### Maximum gap near the Fermi level, outward shift of the neighbours and maximum shift of a host atom of point defects in crystals that contain magnesium

Each row is one of 10 point defects in crystals that contain magnesium. The columns give the maximum gap near the Fermi level, outward shift of the neighbours and maximum shift of a host atom. These are calculated values (r2SCAN, VASP).

```
crystal     crystal structure                                                       defect  max. gap near the Fermi level (eV)  mean outward shift of neighbours (Å)  max. shift of a host atom (Å)
Mg2Zn3O5                   Cm            Zn-on-Mg antisite (site 1 of 2), cell of 30 atoms                               1.941                                  0.02                           0.02
Mg2ZnO3                  P2/m            Zn-on-Mg antisite (site 3 of 3), cell of 48 atoms                               3.067                                  0.03                           0.03
MgSe                 wurtzite                                 Mg vacancy, cell of 35 atoms                               2.949                                  0.02                           0.05
MgAl2S4                spinel                          Al-on-Mg antisite, cell of 28 atoms                               2.779                                 -0.11                           0.12
Mg3ZnO4                  Cmmm                   Mg vacancy (site 1 of 2), cell of 31 atoms                               3.826                                  0.15                           0.15
Mg6SbAs3                   Cm                   Mg vacancy (site 1 of 6), cell of 29 atoms                               1.137                                  0.04                           0.25
Mg2SeS                    R3m                    S vacancy (site 2 of 2), cell of 31 atoms                               1.801                                 -0.14                           0.26
Mg2Cd2Te3S               Pmm2                  Cd vacancy (next to 4 Te), cell of 31 atoms                               1.538                                 -0.26                           0.31
MgZnCd3Te5                R3m  Zn-on-Te antisite (next to 3 Cd and 1 Zn), cell of 30 atoms                               0.725                                 -0.14                           0.38
MgZn3CdSe5               Imm2                   Se vacancy (site 2 of 5), cell of 29 atoms                               1.795                                 -0.20                           0.88
```

The maximum gap near the Fermi level spans from 0.725 eV for the Zn-on-Te antisite in MgZnCd3Te5 to 3.826 eV for the Mg vacancy in Mg3ZnO4. As a rule, a larger maximum gap near the Fermi level comes with a smaller maximum shift of a host atom. There may be exceptions.

Not all crystals follow it. The Mg vacancy in Mg3ZnO4 has a larger maximum gap near the Fermi level than the Zn-on-Mg antisite in Mg2Zn3O5, 3.826 eV versus 1.941 eV. Its maximum shift of a host atom, however, is larger: 0.15 Å versus 0.02 Å. The mean maximum gap near the Fermi level is 1.353 eV for the 3 crystals that contain cadmium. It is 2.500 eV for the remaining crystals.